## A comparison of change in volume per atom, substitution energy and distance to the site's neighbours in mercury-doped crystals that contain indium

In the following table, 14 mercury-doped crystals that contain indium are compared by their change in volume per atom, substitution energy and distance to the site's neighbours. These values come from calculations with SevenNet-0 in SevenNet 0.13.0.

```
crystal       crystal structure                                                                defect  change in volume (%)  substitution energy (eV)  mean distance to neighbours (Å)
ScGaInN3                   P3m1                                            Hg-doped, cell of 24 atoms                 3.632                      3.47                           2.3058
AlInS3                      R32                                            Hg-doped, cell of 30 atoms                 2.978                      2.57                           2.9422
Al2GaInN4                    Pm                                            Hg-doped, cell of 32 atoms                 2.657                      3.91                           2.2741
GaIn2As2P                  P3m1                                            Hg-doped, cell of 24 atoms                 1.609                      0.96                           2.6361
InCuO2                     R-3m                                            Hg-doped, cell of 28 atoms                 1.359                      3.38                           2.4080
InAgS2                    I-42d                                            Hg-doped, cell of 32 atoms                 1.145                      0.15                           2.6362
InAuSb2                    P3m1                                            Hg-doped, cell of 36 atoms                 0.927                      0.04                           2.8874
Sc2AlGaIn2N6               Pmm2                                            Hg-doped, cell of 24 atoms                 0.917                      2.06                           2.4006
AlInCdO4                    R3m  Hg-doped, +1.5% biaxial strain in the (0001) plane, cell of 28 atoms                 0.648                      4.03                           2.3591
AlGaInN3                   P3m1                                            Hg-doped, cell of 36 atoms                 0.211                      2.78                           2.2185
Al3GaInN5                   R3m                                            Hg-doped, cell of 40 atoms                -0.025                      2.81                           2.1828
In                          bcc                                            Hg-doped, cell of 32 atoms                -0.061                      0.03                           3.2386
GaInSbAs                    R3m                                            Hg-doped, cell of 28 atoms                -0.132                      0.61                           2.7226
Sc6InCd                   P-6m2                                            Hg-doped, cell of 48 atoms                -0.242                      0.34                           3.1745
```

Among these crystals, the distance to the site's neighbours is largest for Hg-doped In (3.2386 Å) and smallest for Hg-doped Al3GaInN5 (2.1828 Å). The substitution energy and the distance to the site's neighbours tend to move in opposite directions, so a higher substitution energy usually comes with a smaller distance to the site's neighbours. An exception is Hg-doped AlInCdO4: its substitution energy is higher than that of Hg-doped Al3GaInN5 (4.03 eV against 2.81 eV), yet its distance to the site's neighbours is larger (2.3591 Å against 2.1828 Å). A mean distance to the site's neighbours of 2.2764 Å is found for the 5 crystals that contain nitrogen, while the other crystals have a mean of 2.7783 Å. The defects are neutral, and their energies are given for atoms exchanged with the pure elements.